## Computed lattice parameter b, lattice parameter c and density of crystals of space group Fmm2 that contain chlorine

Here we list lattice parameter b, lattice parameter c and density for 6 crystals of space group Fmm2 that contain chlorine. The calculations used PBE and were run in the unnamed code.

<table>
<tr><th>crystal</th><th>b (Å)</th><th>c (Å)</th><th>density (g/cm³)</th></tr>
<tr><td>Cs2HgPdI5Cl</td><td>12.24</td><td>11.73</td><td>4.81</td></tr>
<tr><td>Cs2HgPdI3Cl3</td><td>12.03</td><td>11.67</td><td>4.48</td></tr>
<tr><td>Cs2SnI3Br2Cl</td><td>11.71</td><td>11.71</td><td>4.03</td></tr>
<tr><td>Rb2HfI3Cl3</td><td>11.63</td><td>11.51</td><td>3.86</td></tr>
<tr><td>Cs2SnI3Cl3</td><td>11.53</td><td>11.71</td><td>3.77</td></tr>
<tr><td>Rb2SnBr3Cl3</td><td>10.76</td><td>10.78</td><td>3.40</td></tr>
</table>

Among these crystals, the density of Cs2HgPdI5Cl is highest, at 4.81 g/cm³. The density of Rb2SnBr3Cl3 is lowest, at 3.40 g/cm³. Every crystal holds the same place when sorted by density as when sorted by lattice parameter b. The 3 crystals that contain tin have a mean density of 3.73 g/cm³. The others have a mean of 4.38 g/cm³. PBE usually gives volumes slightly larger than measured ones. So its densities are slightly too low.